## Table of density of states near the Fermi level and maximum atomic spin moment for point defects in crystals that contain iron

The table lists the density of states near the Fermi level and maximum atomic spin moment of 12 point defects in crystals that contain iron, all calculated with LDA in GPAW 26.7.0. Structural relaxation had been done beforehand with PBEsol.

\begin{tabular}{lrrrr}
\hline
crystal & crystal structure & defect & DOS within 0.4 eV of the Fermi level (states/eV per atom) & max. spin moment of an atom (μB) \\
\hline
Fe9CoPt2 & P2/m & 11.1\% Mn & 1.006 & 2.814 \\
FeCo & CsCl type & In-doped, cell of 32 atoms & 1.016 & 2.592 \\
Fe9Co7 & Pm-3m & Pt-doped, cell of 32 atoms & 0.949 & 2.579 \\
Fe5Co3 & Im-3m & Co vacancy, cell of 31 atoms & 0.889 & 2.578 \\
Fe3Sn & Fm-3m & In-doped, cell of 32 atoms & 0.942 & 2.481 \\
Fe3Pt & Cu3Au type & Cu-doped, cell of 32 atoms & 1.337 & 2.404 \\
GaFe3 & Cu3Au type & 25\% Zn & 0.826 & 2.163 \\
Fe & bcc & Sb-doped, cell of 32 atoms & 0.981 & 2.119 \\
Fe3Ge2 & P-6m2 & 16.7\% Al & 0.838 & 2.029 \\
Li2Fe2AsP & P4mm & Li-on-P antisite, cell of 24 atoms & 0.574 & 1.588 \\
LiFeP & P4/nmm & P vacancy, cell of 23 atoms & 0.581 & 1.401 \\
FeGe & P6/mmm & 5.56\% Si & 0.860 & 1.295 \\
\hline
\end{tabular}

Where the density of states near the Fermi level was higher, the maximum atomic spin moment was usually larger too. The tendency did not hold for Cu-doped Fe3Pt and Pt-doped Fe9Co7. Cu-doped Fe3Pt had a density of states near the Fermi level of 1.337 states/eV per atom and a maximum atomic spin moment of 2.404 μB, while Pt-doped Fe9Co7 had 0.949 states/eV per atom and 2.579 μB, so the higher density of states near the Fermi level came with the smaller maximum atomic spin moment. The maximum atomic spin moment ranged from 1.295 μB for FeGe with 5.56% Si to 2.814 μB for Fe9CoPt2 with 11.1% Mn.